Computed change in volume per atom and maximum gap near the Fermi level for a set of titanium-doped crystals

Calculations with PBE in GPAW 26.7.0 provided the change in volume per atom and maximum gap near the Fermi level of 6 titanium-doped crystals, which are presented in the following table.

| crystal | crystal structure | defect | change in volume (%) | max. gap near the Fermi level (eV) |
|---|---|---|---|---|
| Na3CaYSe4 | P-43m | Ti-doped, cell of 36 atoms | -2.4 | 1.7 |
| BN | wurtzite | Ti-doped, cell of 48 atoms | 4.2 | 3.1 |
| NbFeSb | half-Heusler | Ti-doped, cell of 24 atoms | -0.2 | 0.5 |
| BaAlSiH | P3m1 | Ti-doped, +0.5% biaxial strain in the (0001) plane, cell of 36 atoms | 0.3 | 0.7 |
| Y2O3 | Ia-3 | Ti-doped, cell of 40 atoms | -1.7 | 3.4 |
| InHF2 | P4/mmm | Ti-doped, cell of 32 atoms | 1.4 | 1.5 |

For the crystals listed, change in volume per atom and maximum gap near the Fermi level appear to be unrelated, at least in any clear way. The largest change in volume per atom in the table belongs to Ti-doped BN, with 4.2 %. At the other end of the range lies Ti-doped Na3CaYSe4, with -2.4 %.